### Maximum zone-centre phonon frequency without LO shift and formation energy in crystals that contain gallium

None of the numbers in this table were measured. They are the maximum zone-centre phonon frequency without LO shift and formation energy of 8 crystals that contain gallium, computed with optB88-vdW in CP2K 2026.2. Unlike the other columns, the mean atomic mass requires no calculation of the crystal. The formula alone fixes it.

```
crystal           max. phonon at Γ, no LO shift (cm⁻¹)  formation energy (eV/atom)  mean atomic mass (u)
LiGaS2 (I-42d)                                   393.8                      -1.207                  35.2
Al3Ga2As5 (R3m)                                  372.7                      -0.514                  59.5
GaAuS2 (I-42d)                                   345.8                      -0.469                  82.7
GaInS2 (P-3m1)                                   315.1                      -0.698                  62.2
GaInAu2S4 (I-4)                                  313.9                      -0.429                  88.3
GaInSe2 (P6_3mc)                                 245.6                      -0.539                  85.6
Ga2TeSe2 (R3m)                                   224.4                      -0.348                  85.0
GaRu (CsCl type)                                 205.2                      -0.212                  85.4
```

Of all the crystals in the table, LiGaS2 has the highest maximum zone-centre phonon frequency without LO shift, at 393.8 cm⁻¹, and GaRu has the lowest, at 205.2 cm⁻¹. There is a general tendency in the table for a higher mean atomic mass to go along with a lower maximum zone-centre phonon frequency without LO shift. The tendency does not hold everywhere. Compared with Ga2TeSe2, GaInAu2S4 has a higher mean atomic mass (88.3 u against 85.0 u) but a higher maximum zone-centre phonon frequency without LO shift (313.9 cm⁻¹ against 224.4 cm⁻¹). If we separate the 4 crystals that contain sulfur from the rest, the mean maximum zone-centre phonon frequency without LO shift comes to 342.1 cm⁻¹ for that group and 262.0 cm⁻¹ for the others.